I calculated the density of states near the Fermi level, mean nearest-neighbour distance and Fermi velocity for 8 crystals with the rock-salt structure with r2SCAN, using VASP, and put the results in the table below. The mean atomic mass doesn't come out of the calculations at all. It is fixed by the formula.

| crystal | mean atomic mass (u) | DOS within 0.2 eV of the Fermi level (states/eV per atom) | mean nearest-neighbour distance (Å) | mean Fermi velocity (×10⁵ m/s) |
|---|---|---|---|---|
| InBi | 162 | 0.62 | 3.1297 | 10.664 |
| HfAs | 127 | 0.44 | 2.6958 | 8.539 |
| PdSe | 93 | 0.56 | 2.6272 | 9.522 |
| ZrAs | 83 | 0.49 | 2.7305 | 7.487 |
| GaSe | 74 | 0.41 | 2.7344 | 9.766 |
| TiAs | 61 | 0.76 | 2.5878 | 4.517 |
| PdO | 61 | 0.62 | 2.2458 | 6.628 |
| CoSi | 44 | 0.65 | 2.3145 | 4.949 |

The mean nearest-neighbour distance ranges from 2.2458 Å for PdO up to 3.1297 Å for InBi. There is a general tendency for the mean nearest-neighbour distance to be larger where the Fermi velocity is higher, with some exceptions. PdSe doesn't fit that tendency. Its Fermi velocity is higher than that of ZrAs (9.522 ×10⁵ m/s against 7.487 ×10⁵ m/s), yet its mean nearest-neighbour distance is smaller (2.6272 Å against 2.7305 Å). A further case is PdO versus TiAs: with 6.628 ×10⁵ m/s against 4.517 ×10⁵ m/s, PdO has a higher Fermi velocity, but with 2.2458 Å against 2.5878 Å, its mean nearest-neighbour distance is smaller. The series TiAs 2.5878 Å, ZrAs 2.7305 Å, HfAs 2.6958 Å swaps one element for the next one down its group, and the mean nearest-neighbour distance goes up at some steps and down at others.